We calculated the volume per atom and maximum atomic spin moment of 7 crystals that contain cobalt with PBEsol, using VASP 6.6.1, and collected the results in this table.

```
crystal,structure,volume per atom (Å³),max. spin moment of an atom (μB)
VGaCo2,Heusler,11.470,0.896
CoCu,Pmm2,10.850,1.553
CoAg,P4/nmm,13.590,1.619
CoNiPdPt,P4mm,12.758,1.903
Fe2CoSi,F-43m,10.589,2.580
Fe5Co2NiPd2,Amm2,11.917,2.780
MnCo3,P4/mmm,10.971,2.928
```

For this set, the volume per atom and the maximum atomic spin moment look largely unrelated. The largest maximum atomic spin moment in the table belongs to MnCo3, at 2.928 μB, and the smallest maximum atomic spin moment belongs to VGaCo2, at 0.896 μB.